**Calculated maximum atomic spin moment and energy above the bulk of sheets that contain sulfur**

For each of 10 sheets that contain sulfur, maximum atomic spin moment and energy above the bulk are given. These were obtained with PBE+D3(BJ), run in GPAW 26.7.0.

| crystal | form | max. spin moment of an atom (μB) | energy above the bulk (J/m²) |
|---|---|---|---|
| VSn4S10 | single layer | 0.964 | 0.3 |
| NiPSeS2 | 2 layers | 1.182 | 0.4 |
| VSnS4 | 3 layers | 0.779 | 0.4 |
| Hf2VS6 | single layer | 0.976 | 0.4 |
| TiPS3 | 2 layers | 0.458 | 0.5 |
| NbVSnS6 | 2 layers | 0.897 | 0.5 |
| NbCrS4 | 2 layers | 0.627 | 0.6 |
| VPtSe3S | single layer | 1.001 | 0.6 |
| VMo2Se2S4 | 2 layers | 0.433 | 0.6 |
| VFeTe2S2 | single layer | 1.017 | 0.7 |

The largest maximum atomic spin moment is found for NiPSeS2 (1.182 μB), the smallest for VMo2Se2S4 (0.433 μB). In this table, the maximum atomic spin moment does not follow the energy above the bulk in any clear way.